Listed below are the calculated minimum direct gap, electron affinity and ionisation energy of 10 films with (110) faces. The calculations were done with TPSS in VASP. We did not relax the structures again. They had already been relaxed with PBE.

| crystal | crystal structure | film | minimum direct gap (eV) | electron affinity (eV) | ionisation energy (eV) |
|---|---|---|---|---|---|
| MgSiN2(110) | I-42d | 8.2 Å | 2.719 | 2.70 | 5.3 |
| NbN(110) | I4_1md | 6.2 Å | 0.321 | 2.61 | 2.8 |
| Hf2Sn3O10(110) | – | 7 Å, Hf at the surface | 1.878 | 4.19 | 6.1 |
| V2Cd2O7(110) | C2/m | 16.6 Å | 2.742 | 4.53 | 7.2 |
| InAs(110) | zinc blende | 13.1 Å | 0.586 | 4.29 | 4.9 |
| AlP(110) | zinc blende | 7.8 Å | 1.889 | 4.30 | 5.8 |
| Li2BrCl(110) | P4/mmm | 5.3 Å | 5.694 | 1.45 | 7.1 |
| GaSb(110) | zinc blende | 8.8 Å | 0.946 | 3.98 | 4.5 |
| HgSe(110) | zinc blende | 8.9 Å | 0.678 | 4.71 | 5.4 |
| Li3Sb(110) | Fm-3m | 18.5 Å | 1.047 | 2.93 | 3.9 |

Looking down the table, one sees that the ionisation energy mostly follows the minimum direct gap: crystals with a larger minimum direct gap usually have a higher ionisation energy. A comparison of MgSiN2(110) with Hf2Sn3O10(110) runs against this tendency: MgSiN2(110) has a larger minimum direct gap (2.719 eV against 1.878 eV), and yet its ionisation energy, 5.3 eV, is lower than the 6.1 eV of Hf2Sn3O10(110).